# Crystals of the NiAs type compared by c-axis thermal expansion coefficient at 300 K, entropy at 298 K and formation energy

This section collects c-axis thermal expansion coefficient at 300 K, entropy at 298 K and formation energy for 14 crystals of the NiAs type. The values are results of PET-OMAD-S calculations carried out with UPET. Unlike the other columns, the mean atomic mass is taken from the formula and not from the calculations.

| crystal | mean atomic mass (u) | c-axis thermal expansion coefficient at 300 K (×10⁻⁶/K) | entropy at 298 K (J/(K·mol of atoms)) | formation energy (eV/atom) |
|---|---|---|---|---|
| CdSe | 95.69 | 35.1 | 46.5 | −0.436 |
| GaAs | 72.32 | 29.9 | 43.2 | −0.024 |
| CdS | 72.23 | 28.0 | 39.3 | −0.501 |
| AuSn | 157.84 | 23.6 | 47.9 | −0.205 |
| InAs | 94.87 | 17.2 | 45.0 | −0.020 |
| PdTe | 117.01 | 13.8 | 43.6 | −0.353 |
| AlRu | 64.03 | 11.1 | 28.3 | −0.360 |
| AlRh | 64.95 | 5.4 | 27.7 | −0.763 |
| AlAg | 67.43 | 4.9 | 34.9 | −0.093 |
| PtSn | 156.90 | 4.5 | 41.6 | −0.593 |
| NbC | 52.46 | 3.0 | 16.8 | −0.568 |
| VP | 40.96 | 2.7 | 19.2 | −0.917 |
| TiS | 39.96 | 0.1 | 21.6 | −1.604 |
| MoP | 63.46 | −4.3 | 24.0 | −0.672 |

Of all entries, NbC shows the lowest entropy at 298 K, 16.8 J/(K·mol of atoms), and AuSn the highest, 47.9 J/(K·mol of atoms). The entropy at 298 K and the mean atomic mass tend to rise together: a higher entropy at 298 K usually comes with a higher mean atomic mass. Against this trend, InAs has a higher entropy at 298 K than PtSn (45.0 J/(K·mol of atoms) versus 41.6 J/(K·mol of atoms)), and still the mean atomic mass of InAs is lower: 94.87 u against 156.90 u.